**Calculated density and formation energy, crystals that contain niobium**

11 crystals that contain niobium, each with its density and formation energy. The numbers come from my optB88-vdW calculations in CP2K.

| crystal | structure | density (g/cm³) | formation energy (eV/atom) |
|---|---|---|---|
| Ta2NbW3 | Cmm2 | 16.342 | −0.02 |
| Zr3NbWMoN6 | Cm | 8.689 | −1.17 |
| ZrNb2N3 | P-3m1 | 7.856 | −1.50 |
| NbWSiC | R3m | 9.469 | −0.14 |
| TaNbB2 | P4/mmm | 9.995 | −0.66 |
| TiNbAlC | P-3m1 | 5.200 | −0.68 |
| ZrNb2IrSi4 | Pm | 7.613 | −0.42 |
| Ta3Nb | Fm-3m | 14.567 | 0.00 |
| NbWC | R3m | 12.004 | −0.26 |
| Nb2W3 | I4/mmm | 14.535 | −0.04 |
| Nb4W5 | P-3m1 | 14.130 | −0.06 |

Crystals with a higher density mostly have a higher formation energy too. Compare Zr3NbWMoN6 and ZrNb2IrSi4. The density of Zr3NbWMoN6 is higher (8.689 g/cm³ against 7.613 g/cm³), but its formation energy, −1.17 eV/atom, is lower than that of ZrNb2IrSi4, −0.42 eV/atom. ZrNb2N3 and TiNbAlC break the tendency too. ZrNb2N3 has the higher density (7.856 g/cm³ against 5.200 g/cm³), yet its formation energy is lower (−1.50 eV/atom against −0.68 eV/atom). Ta2NbW3 has the highest density in the table, 16.342 g/cm³. TiNbAlC has the lowest, 5.200 g/cm³. The 3 crystals that contain zirconium have a mean density of 8.053 g/cm³. The others average 12.030 g/cm³.